## Net spin moments per atom of crystals of space group R3, computed values

The net spin moments per atom of the 14 crystals of space group R3 in the following table are calculated values, obtained with r2SCAN as implemented in VASP. Each structure entered these calculations after a prior relaxation with PBEsol. The mean atomic mass is fixed by the formula of each crystal and is therefore not a calculated quantity.

| crystal | net moment per atom (μB) | mean atomic mass (u) |
|---|---|---|
| TiAlGa2O6 | 0.100 | 31 |
| Co3RuSi4 | 0.141 | 49 |
| ScTi2BiO6 | 0.198 | 45 |
| MgTi2NiO6 | 0.200 | 27 |
| HfNiBi2O6 | 0.200 | 75 |
| NbV2MoO6 | 0.304 | 39 |
| InCo4Ge3 | 0.380 | 71 |
| GaCo4Ge3 | 0.383 | 65 |
| V2AlGaO6 | 0.400 | 29 |
| LaFeRu2O6 | 0.493 | 49 |
| GaFeSb2O6 | 0.500 | 47 |
| ScFeBi2O6 | 0.501 | 61 |
| HfTi2MnO6 | 0.551 | 43 |
| Gd2AlGaO6 | 1.400 | 51 |

The values give no clear sign that the net spin moment per atom depends on the mean atomic mass here. Some of the crystals considered here exist only on paper, and calculations of this kind cannot tell whether all of them can be made.